Let us work through a set of 11 crystals of four elements. Their longitudinal speed of sound and band gap were calculated with CP2K at the PBEsol level and are listed below.

| crystal | structure | longitudinal speed of sound (km/s) | band gap (eV) |
|---|---|---|---|
| Sr2HfGeO6 | Fm-3m | 6.75 | 4.2 |
| Ba2TaGaO6 | Fm-3m | 6.06 | 4.0 |
| HfTiSe2S2 | C2 | 2.36 | 1.2 |
| K4Ag2BiAs | Amm2 | 2.69 | 1.0 |
| GaBAsP | R3m | 6.62 | 0.6 |
| Ge4SnTe2S3 | R3m | 3.80 | 0.3 |
| Ti6AlSnC2 | Fm-3m | 7.11 | 0.0 |
| ZrNbPb2O6 | Fm-3m | 5.51 | 0.0 |
| GeSnTeSe | P4/mmm | 4.00 | 0.0 |
| NbWAsP3 | Cm | 6.35 | 0.0 |
| AlIn2SbAs2 | Imm2 | 4.19 | 0.0 |

In this set of crystals, knowing the longitudinal speed of sound tells us little about the band gap. The mean longitudinal speed of sound is 6.11 km/s for the 3 crystals that contain oxygen and 4.64 km/s for those that do not. Keep in mind that PBEsol tends to give band gaps that are smaller than measured values.